Heat capacity at 300 K, Grüneisen parameter and Young's modulus, crystals that contain tellurium

The table lists heat capacity at 300 K, Grüneisen parameter and Young's modulus for 8 crystals that contain tellurium, calculated with PET-OMAD-S in UPET.

```
crystal              isobaric heat capacity at 300 K (J/(K·mol of atoms))  Grüneisen parameter at 300 K  Young's modulus (GPa)
Be3HgTe4 (P-43m)                                                    22.24                          1.07                   67.8
Sr4Te3Se (Pm-3m)                                                    25.25                          1.90                   56.4
Sn3PbTe4 (Pm-3m)                                                    25.66                          2.12                   54.7
GaInCu2Te4 (I-4)                                                    24.25                          0.90                   53.8
InTe (rock salt)                                                    25.86                          2.34                   45.4
Cd4Te3Se (P-4m2)                                                    24.41                          0.74                   37.1
In2HgTe4 (I-4)                                                      24.67                          0.91                   34.6
K2Te (antifluorite)                                                 25.10                          1.05                   17.0
```

A larger Grüneisen parameter generally goes with a higher heat capacity at 300 K here, though not in every case. One exception: the Grüneisen parameter of Be3HgTe4 is larger than that of Cd4Te3Se, 1.07 against 0.74, yet its heat capacity at 300 K, 22.24 J/(K·mol of atoms), is lower than 24.41 J/(K·mol of atoms). Of all entries, InTe has the highest heat capacity at 300 K, 25.86 J/(K·mol of atoms), and Be3HgTe4 the lowest heat capacity at 300 K, 22.24 J/(K·mol of atoms).